The table lists the change in volume per atom and substitution energy of 11 point defects in crystals that contain selenium, as calculated with PBE in the unnamed code.

| crystal | crystal structure | defect | change in volume (%) | substitution energy (eV) |
|---|---|---|---|---|
| InAgSe2 | I-42d | Mg-doped, cell of 32 atoms | 0.799 | -1.361 |
| EuY2Se4 | I-42d | Ca-doped, cell of 28 atoms | 0.389 | 0.104 |
| Cu3SbSe4 | I-42m | I-doped, cell of 32 atoms | 1.970 | 0.301 |
| Cu2GeSe3 | Imm2 | Sb-doped, cell of 30 atoms | 1.754 | 0.624 |
| Ba3SrH6Se12N2 | P-6 | P-doped, cell of 24 atoms | -0.142 | 0.630 |
| Ti2SeS | Imm2 | Nb-doped, cell of 32 atoms | 0.281 | 0.931 |
| CdHgTeSe | R3m | As-doped, cell of 28 atoms | -0.574 | 1.418 |
| Cd5Te4Se | R3m | As-doped, cell of 40 atoms | -1.158 | 1.453 |
| Pb4SeS3 | R-3m | P-doped, cell of 32 atoms | -0.797 | 1.775 |
| ScSe | I4/mmm | I-doped, −1.6% biaxial strain in the (001) plane, cell of 32 atoms | 0.967 | 2.650 |
| ZrSeF2 | P4/mmm | Sb-doped, cell of 32 atoms | 2.741 | 5.791 |

No clear relation between the change in volume per atom and the substitution energy is seen in this table. Sb-doped ZrSeF2 shows the highest substitution energy of the table and Mg-doped InAgSe2 the lowest.

Defect energies are given for neutral defects, with atoms exchanged with the pure elements.